Volume per atom, band gap and minimum optical phonon frequency, computed for crystals that contain gallium

The following table gives volume per atom, band gap and minimum optical phonon frequency for 8 crystals that contain gallium, as calculated by CP2K 2026.2 at the revPBE+D3(BJ) level.

```
crystal      structure  volume per atom (Å³)  band gap (eV)  min. optical phonon at Γ (cm⁻¹)
GaInSe2          P-6m2                  26.5           0.54                             19.2
AlGaIn2Se6       P-6m2                  24.2           0.00                           -112.1
GaIn2Cu3Se6      P-4m2                  23.3           0.00                           -213.6
Ga2S3             R-3c                  17.8           0.72                            100.5
GaN           wurtzite                  11.6           1.87                            169.1
AlGaIn2O6        P-6m2                  11.5           1.70                             90.0
LuAl2GaO6           R3                  10.0           3.92                            147.9
Al2GaInO6           R3                   9.9           3.14                            157.2
```

- A larger band gap mostly goes with a higher minimum optical phonon frequency.
- The tendency does not hold for LuAl2GaO6 compared with GaN. Although LuAl2GaO6 has the larger band gap (3.92 eV, against 1.87 eV for GaN), its minimum optical phonon frequency of 147.9 cm⁻¹ is lower than the 169.1 cm⁻¹ of GaN.
- For the 3 entries that contain selenium, the mean minimum optical phonon frequency is -102.2 cm⁻¹. It is 132.9 cm⁻¹ for all other entries.

Band gaps calculated with revPBE+D3(BJ) are usually smaller than measured ones. In the phonon tables, imaginary frequencies are listed as negative numbers. Any such entry indicates that the structure is not stable in this form.